## Calculated mean nearest-neighbour distance, density and formation energy of crystals of three elements

For 8 crystals of three elements, the mean nearest-neighbour distance, density and formation energy were calculated with r2SCAN+SOC in the unnamed plane-wave code. The results follow.

```
crystal   structure  mean nearest-neighbour distance (Å)  density (g/cm³)  formation energy (eV/atom)
YTaC2          R-3m                                2.310             9.28                     -0.6937
TaSi2C3        P3m1                                1.931             6.51                     -0.1001
Ta6RhIr        Pm-3                                2.642            16.91                     -0.4582
InBN2           R3m                                1.703             6.05                      0.0619
V6CN2         P-31m                                1.987             6.08                     -0.9391
In3Ru2Pb       Fmmm                                2.760             9.68                      0.0034
TlAgSe2       I-42d                                2.652             6.71                     -0.2457
Hg3SeS2        Imm2                                2.573             7.67                     -0.2611
```

In3Ru2Pb shows the largest mean nearest-neighbour distance of the set, 2.760 Å, and InBN2 the smallest, 1.703 Å. Where the density is higher, the mean nearest-neighbour distance is mostly larger too. An exception is YTaC2. With a higher density than TlAgSe2 (9.28 g/cm³ and 6.71 g/cm³), it has the smaller mean nearest-neighbour distance (2.310 Å and 2.652 Å).